Change in volume per atom and substitution energy for a set of point defects in crystals that contain selenium

The values in the table come from PBE+D3(BJ) calculations in GPAW and give the change in volume per atom and substitution energy of 15 point defects in crystals that contain selenium.

```
crystal    crystal structure                                                                defect  change in volume (%)  substitution energy (eV)
SnSeS                     Cm                                            Ga-doped, cell of 24 atoms                 -4.20                      0.65
PtSeS                   P3m1                                            Al-doped, cell of 24 atoms                 -1.39                     -0.90
TaMoSe2S2              P-6m2    Fe-doped, −3% biaxial strain in the (0001) plane, cell of 24 atoms                 -1.26                      2.78
GaSe                P6_3/mmc  Si-doped, −0.8% biaxial strain in the (0001) plane, cell of 32 atoms                 -0.97                      1.62
InSe                     R3m                                             S-doped, cell of 28 atoms                 -0.71                     -0.23
Ga8Se5S3                P3m1                                            Fe-doped, cell of 48 atoms                 -0.67                      1.91
Bi4Se3                  R-3m                                            Sb-doped, cell of 28 atoms                 -0.58                      0.35
WSeS                   P-6m2                                            Mo-doped, cell of 24 atoms                 -0.08                     -0.19
HfSe2              CdI2 type                                            Zr-doped, cell of 27 atoms                 -0.03                     -0.04
NbMo3Se8                Imm2                                             W-doped, cell of 24 atoms                  0.19                      0.35
ZrHfSnSe6               P3m1                                            Br-doped, cell of 36 atoms                  0.77                     -0.53
ZrSnSe2S2               P3m1                                            Bi-doped, cell of 24 atoms                  1.28                      1.12
In2SeS                 P-6m2                                            Te-doped, cell of 32 atoms                  1.40                      0.60
MoSeS                  P-3m1    Sb-doped, −3% biaxial strain in the (0001) plane, cell of 24 atoms                  1.65                      5.75
Ga4Se3S                 P3m1                                            Pb-doped, cell of 32 atoms                  2.31                      1.86
```

The substitution energy is highest for Sb-doped MoSeS, at 5.75 eV, and lowest for Al-doped PtSeS, at -0.90 eV. The table shows no clear relation between the change in volume per atom and the substitution energy. For the crystals that contain molybdenum, 3 in number, the mean substitution energy is 2.96 eV, while the remaining crystals average 0.52 eV. The energies given are for neutral defects whose atoms are exchanged with the pure elements.